The following table holds calculated values of the density and mean nearest-neighbour distance for 9 crystals that contain tantalum. The calculations were done with PBE in GPAW 26.7.0. The mean atomic mass is not a result of the calculations but follows directly from the formula.

| crystal | density (g/cm³) | mean nearest-neighbour distance (Å) | mean atomic mass (u) |
|---|---|---|---|
| Ta6GaGe (Pm-3) | 14.607 | 2.6674 | 153.51 |
| TaBi (I4_1md) | 13.962 | 2.8802 | 194.96 |
| TiTaAl4 (Amm2) | 5.691 | 2.7351 | 56.12 |
| TaNb3O8 (C2/m) | 6.813 | 2.0266 | 48.97 |
| Ta5VC6 (Pmmm) | 13.006 | 2.2029 | 85.65 |
| Ta3Ga (Pm-3n) | 14.495 | 2.6751 | 153.14 |
| TaVO5 (Cmcm) | 4.509 | 1.8268 | 44.56 |
| Ta10Si3Ge3 (Fmm2) | 13.325 | 2.6406 | 131.98 |
| Ta2NbCo9 (P4/mmm) | 11.325 | 2.5708 | 82.10 |

Where the mean nearest-neighbour distance is larger, the mean atomic mass is mostly higher too. This does not hold for TiTaAl4 and Ta10Si3Ge3. The mean nearest-neighbour distance of TiTaAl4 is larger (2.7351 Å against 2.6406 Å), but its mean atomic mass is lower, at 56.12 u against 131.98 u.